# A table of mean nearest-neighbour distance, density and minimum direct gap for crystals of space group P-4m2

The table below lists the mean nearest-neighbour distance, density and minimum direct gap of 9 crystals of space group P-4m2. All values were calculated with r2SCAN+rVV10 in the unnamed plane-wave code.

| crystal | mean nearest-neighbour distance (Å) | density (g/cm³) | minimum direct gap (eV) |
|---|---|---|---|
| SiGeS4 | 2.193 | 2.94 | 2.114 |
| GaAlP2 | 2.362 | 3.25 | 1.917 |
| MgZnO2 | 1.963 | 4.31 | 2.481 |
| GaAlAs2 | 2.449 | 4.52 | 1.572 |
| GaAlN2 | 1.903 | 4.78 | 3.371 |
| GaAlSb2 | 2.653 | 4.90 | 0.905 |
| MgZn3O4 | 1.964 | 5.05 | 1.665 |
| GaInAs2 | 2.507 | 5.50 | 0.351 |
| ZrTiCo2Bi2 | 2.621 | 10.02 | 1.098 |

Among these crystals, the minimum direct gap is largest for GaAlN2 and smallest for GaInAs2, with values of 3.371 eV and 0.351 eV respectively. In most cases, a crystal whose mean nearest-neighbour distance is larger has a minimum direct gap that is smaller. Not every crystal fits this picture. For SiGeS4 the mean nearest-neighbour distance is 2.193 Å, which is larger than the 1.964 Å of MgZn3O4, but for MgZn3O4 the minimum direct gap is 1.665 eV, and that of SiGeS4, 2.114 eV, is larger.